# Values of formation energy, mean nearest-neighbour distance and density for crystals of space group Amm2 that contain silicon

The following 12 crystals of space group Amm2 that contain silicon are shown with formation energy, mean nearest-neighbour distance and density. The calculations used PBEsol and were run in VASP 6.6.1.

\begin{tabular}{lrrr}
\hline
crystal & formation energy (eV/atom) & mean nearest-neighbour distance (Å) & density (g/cm³) \\
\hline
ZrHf2SiO8 & -3.221 & 1.906 & 7.89 \\
Eu2Rh4Si3As & -1.042 & 2.519 & 8.65 \\
Ti2Ru3MoSi3 & -0.711 & 2.464 & 7.67 \\
Zr3V2MoSi3 & -0.701 & 2.595 & 6.32 \\
ZrHfCo4SiGe3 & -0.615 & 2.366 & 9.03 \\
ZrTi7Si8 & -0.609 & 2.594 & 4.59 \\
CoPt5Si2Ge & -0.527 & 2.374 & 15.18 \\
Co2Ni3RuSi3 & -0.511 & 2.248 & 7.91 \\
HfTaSi4 & -0.501 & 2.538 & 8.56 \\
Ti2TaNbV4Si8 & -0.437 & 2.559 & 5.91 \\
TiWSi4 & -0.324 & 2.554 & 6.91 \\
Ta2SiS & -0.232 & 2.437 & 10.81 \\
\hline
\end{tabular}

Most pairs of crystals follow one pattern. The one with the larger mean nearest-neighbour distance has the lower density. One exception is Ta2SiS against ZrHf2SiO8. Ta2SiS has the larger mean nearest-neighbour distance (2.437 Å against 1.906 Å), but its density is higher: 10.81 g/cm³ against 7.89 g/cm³. Eu2Rh4Si3As and Co2Ni3RuSi3 likewise do not follow the tendency. With 2.519 Å, the mean nearest-neighbour distance of Eu2Rh4Si3As is larger than the 2.248 Å of Co2Ni3RuSi3. Its density of 8.65 g/cm³ is nonetheless higher than 7.91 g/cm³. The mean nearest-neighbour distance ranges from 1.906 Å for ZrHf2SiO8 to 2.595 Å for Zr3V2MoSi3. The mean nearest-neighbour distance of ZrHfCo4SiGe3 (2.366 Å) is close to that of CoPt5Si2Ge (2.374 Å). The density, though, is 9.03 g/cm³ for ZrHfCo4SiGe3 and 15.18 g/cm³ for CoPt5Si2Ge.